Calculated values of electron affinity, minimum direct gap and ionisation energy across films with (001) faces

What follows is a table of electron affinity, minimum direct gap and ionisation energy for 15 films with (001) faces, computed with SIESTA 5.4.2 at the optB88-vdW level.

| crystal | crystal structure | film | electron affinity (eV) | minimum direct gap (eV) | ionisation energy (eV) |
|---|---|---|---|---|---|
| CaCl2(001) | Pnnm | 8.2 Å | 1.8 | 5.406 | 7.2 |
| RbBH4(001) | – | 10 Å, H at the surface | 0.7 | 5.996 | 6.7 |
| Rb3B3H8F4(001) | – | 10 Å, F at the surface | 0.8 | 5.854 | 6.5 |
| ZrO2(001) | I4_1/amd | 10.7 Å | 2.9 | 3.143 | 5.9 |
| SrCa2S3(001) | – | 9 Å, Ca at the surface | 2.3 | 2.615 | 4.9 |
| SrPb2S3(001) | – | 9 Å, Pb at the surface | 3.4 | 0.954 | 4.4 |
| TlHgSe(001) | – | 7 Å, Tl at the surface | 3.6 | 0.777 | 4.2 |
| SrS(001) | – | 9 Å, Sr at the surface | 1.7 | 2.548 | 4.2 |
| KH(001) | rock salt | 22.4 Å | 0.3 | 3.506 | 3.8 |
| SrCaPdO3(001) | – | 13 Å, Ca at the surface | 3.1 | 0.508 | 3.6 |
| KHgSe(001) | – | 7 Å, K at the surface | 2.3 | 1.345 | 3.4 |
| Ba2SrS3(001) | – | 9 Å, Ba at the surface | 1.1 | 2.062 | 3.2 |
| RbHgSe(001) | – | 7 Å, Rb at the surface | 1.7 | 1.359 | 2.9 |
| CsHgSe(001) | – | 7 Å, Cs at the surface | 1.1 | 1.403 | 2.3 |
| BaSrPdO3(001) | – | 13 Å, Ba at the surface | 1.9 | 0.561 | 2.1 |

The minimum direct gaps and ionisation energies in the table broadly rise together, so that a crystal with a larger minimum direct gap usually also has a higher ionisation energy. An example that runs the other way is Ba2SrS3(001), whose minimum direct gap of 2.062 eV is larger than the 0.777 eV of TlHgSe(001), while its ionisation energy, 3.2 eV, is lower than the 4.2 eV found for TlHgSe(001). The minimum direct gap ranges from 0.508 eV for SrCaPdO3(001) up to 5.996 eV for RbBH4(001).